## Calculated volume per atom, Poisson's ratio and shear modulus of crystals that contain lead

This report covers 12 crystals that contain lead. Their volume per atom, Poisson's ratio and shear modulus were obtained from PET-MAD-S 1.6 calculations carried out in UPET and are given in the following table.

| crystal | structure | volume per atom (Å³) | Poisson's ratio | shear modulus (GPa) |
|---|---|---|---|---|
| Sr2Pb2Bi3Cl3 | Cm | 34.1 | 0.359 | 8.30 |
| PtPb4 | Ccce | 28.2 | 0.347 | 13.37 |
| GeSn2Pb | Pmm2 | 33.9 | 0.310 | 17.79 |
| Ge3Sn5Pb2 | Cm | 32.8 | 0.304 | 19.68 |
| Sn3PbF8 | Pm-3m | 16.6 | 0.373 | 21.78 |
| Sn3PbSe4 | Pm-3m | 28.0 | 0.286 | 24.58 |
| CdSnPb2S4 | P4/mmm | 24.8 | 0.295 | 28.46 |
| Si3Ge5Pb2 | I-4m2 | 25.2 | 0.281 | 31.55 |
| La3PbC | Pm-3m | 28.2 | 0.246 | 39.70 |
| GePb5C4 | Imm2 | 21.1 | 0.262 | 40.25 |
| Y3Ag3Si2Pb | P-6 | 21.5 | 0.274 | 45.01 |
| Zr10ZnCdPb6 | P-31m | 22.5 | 0.245 | 55.85 |

On the whole, Poisson's ratio and shear modulus move in opposite directions across the table, although individual crystals depart from this. One departure from the trend concerns Sn3PbF8 and PtPb4. With a Poisson's ratio of 0.373, Sn3PbF8 lies above PtPb4 at 0.347, but its shear modulus, 21.78 GPa, is higher than that of PtPb4, 13.37 GPa. A further exception is found for Y3Ag3Si2Pb and La3PbC. The Poisson's ratio of Y3Ag3Si2Pb is higher (0.274 against 0.246), yet its shear modulus is higher than that of La3PbC (45.01 GPa against 39.70 GPa). The highest Poisson's ratio in the table belongs to Sn3PbF8 (0.373), the lowest to Zr10ZnCdPb6 (0.245).